**Calculated density and density of states near the Fermi level of crystals that contain lead**

The following table holds the density and density of states near the Fermi level of 11 crystals that contain lead. All values come from calculations with r2SCAN in the unnamed plane-wave code.

| crystal | structure | density (g/cm³) | DOS within 0.2 eV of the Fermi level (states/eV per atom) |
|---|---|---|---|
| ThPb2 | P4/nmm | 11.45 | 0.611 |
| AgPbBO4 | I-4 | 6.63 | 0.257 |
| ZnSnPb2Te4 | P2/m | 7.38 | 0.117 |
| Nb2PbC | P6_3/mmc | 10.16 | 0.429 |
| MgAu2Sn2Pb | R3m | 9.65 | 0.406 |
| SiPb5C2 | P3m1 | 9.67 | 0.476 |
| CuPbAs | P4_2/mmc | 7.17 | 0.178 |
| SiGe2Pb | P3m1 | 6.02 | 0.099 |
| SnPb | R-3m | 9.21 | 0.501 |
| Ge3Pb2C | P3m1 | 7.31 | 0.184 |
| ZnPb3 | Fm-3m | 10.24 | 0.442 |

ThPb2 has the highest density in the table (11.45 g/cm³), and SiGe2Pb has the lowest density (6.02 g/cm³). In most cases a higher density comes with a higher density of states near the Fermi level. A comparison of ZnSnPb2Te4 and AgPbBO4 runs against this tendency. ZnSnPb2Te4 has the higher density of the two (7.38 g/cm³ against 6.63 g/cm³), while its density of states near the Fermi level (0.117 states/eV per atom) is lower than that of AgPbBO4 (0.257 states/eV per atom). Another exception concerns Nb2PbC and SnPb. The density of Nb2PbC reaches 10.16 g/cm³, while that of SnPb is 9.21 g/cm³, but the density of states near the Fermi level of Nb2PbC is lower at 0.429 states/eV per atom compared with 0.501 states/eV per atom for SnPb.